The values in the table were not taken from experiment but calculated with GLLB-SC in GPAW 26.7.0: they gave the band gap and effective hole mass of 12 crystals of space group Imm2. We took the crystal structures as previously relaxed with PBEsol.

```
crystal,band gap (eV),hole mass (mₑ)
Ga3SbAsP,0.744,0.114
ZnCdHgTe3,0.779,0.122
Al2InSb3,1.683,0.170
Si7Sn3,0.604,0.178
Si5Sn,0.652,0.212
Cd3Se2S,1.666,0.281
Zn2HgSeS2,1.421,0.289
B3P2N,1.026,0.294
SiC3,1.052,0.376
Zn2BeSeS2,4.264,0.438
YScGaN3,2.629,0.544
ZrHfTi2O8,4.558,2.018
```

Of all entries, ZrHfTi2O8 had the largest effective hole mass (2.018 mₑ) and Ga3SbAsP the smallest effective hole mass (0.114 mₑ). On the whole, the band gap was larger where the effective hole mass was larger. Comparing B3P2N with Al2InSb3 gave a counterexample. The effective hole mass of B3P2N, 0.294 mₑ, was larger than that of Al2InSb3, 0.170 mₑ, whereas its band gap, 1.026 eV, was smaller than the 1.683 eV found for Al2InSb3.